Computed values of band gap and volume per atom, crystals of space group P2_1/c

The table below lists 6 crystals of space group P2_1/c with their band gap and volume per atom. All values were calculated with optB88-vdW in SIESTA.

```
crystal  band gap (eV)  volume per atom (Å³)
NaSb             0.341                30.036
InTeI            0.842                37.044
AuTeI            0.489                33.613
PdPtGe2          0.000                17.151
SbTeI            0.872                38.722
HfO2             3.929                11.711
```

Of all crystals here, HfO2 comes out with the smallest volume per atom, 11.711 Å³. At the other end is SbTeI, with 38.722 Å³. There is no clear connection between the band gap and the volume per atom of these crystals. If you take only the 3 crystals that contain tellurium, the mean volume per atom is 36.460 Å³, compared with 19.633 Å³ for the rest.